For 13 crystals of two elements, we calculated the elastic constant C44, elastic constant C11, shear modulus and formation energy with PBE in CP2K 2026.2, and the results are gathered in the table below.

```
crystal   structure  C44 (GPa)  C11 (GPa)  shear modulus (GPa)  formation energy (eV/atom)
VMn       CsCl type      85.75      481.3               116.15                       -0.28
Al2O3           R-3      91.91      439.8               127.99                       -2.93
WP           I4_1md     113.13      410.4               120.76                       -0.36
VRu       CsCl type     101.40      327.3                80.93                       -0.23
ZrS       rock salt      27.51      319.3                55.93                       -1.44
Nb3Si         Pm-3n      64.20      312.9                76.49                       -0.36
TiO2       P4_2/mnm     115.36      254.3               107.77                       -3.01
ZnO        wurtzite      35.83      184.5                40.22                       -1.43
WS2           Fd-3m      53.37      139.3                50.26                       -0.48
SiGe7          P3m1      40.49      131.2                47.21                        0.02
SrS       rock salt      27.23      107.4                33.14                       -2.14
LaPb3    Cu3Au type      25.13       63.4                18.92                       -0.45
NaCl      rock salt      12.41       49.6                14.94                       -1.90
```

Crystals with a higher elastic constant C11 mostly have a higher shear modulus as well, although this is a tendency rather than a strict rule. Compare ZrS with TiO2. Although the elastic constant C11 of ZrS (319.3 GPa) is higher than that of TiO2 (254.3 GPa), the shear modulus of ZrS (55.93 GPa) is lower than that of TiO2 (107.77 GPa).